Calculations with LDA in ABINIT gave the mean nearest-neighbour distance and density of states near the Fermi level shown here for 6 crystals that contain phosphorus. Unlike the other quantities, the mean atomic mass requires no calculation beyond the formula.

```
crystal	structure	mean nearest-neighbour distance (Å)	mean atomic mass (u)	DOS within 0.2 eV of the Fermi level (states/eV per atom)
BaZn2P2	I4/mmm	2.60	66.0	0.1
MgAgP	half-Heusler	2.59	54.4	0.1
WP2	I4/mmm	2.58	81.9	0.5
InPt5P	P4/mmm	2.51	160.2	0.2
AlPt5P	P4/mmm	2.51	147.6	0.1
GaPt5P	P4/mmm	2.50	153.7	0.1
```

GaPt5P has the smallest mean nearest-neighbour distance in the table, at 2.50 Å. The largest mean nearest-neighbour distance, 2.60 Å, is found for BaZn2P2. Where the mean atomic mass is higher, the mean nearest-neighbour distance is mostly smaller. Against the trend, BaZn2P2, although its mean atomic mass (66.0 u) is higher than that of MgAgP (54.4 u), has a mean nearest-neighbour distance of 2.60 Å, which is larger than the 2.59 Å of MgAgP. The series AlPt5P 2.51 Å, GaPt5P 2.50 Å, InPt5P 2.51 Å shows no steady trend of mean nearest-neighbour distance with the varied element.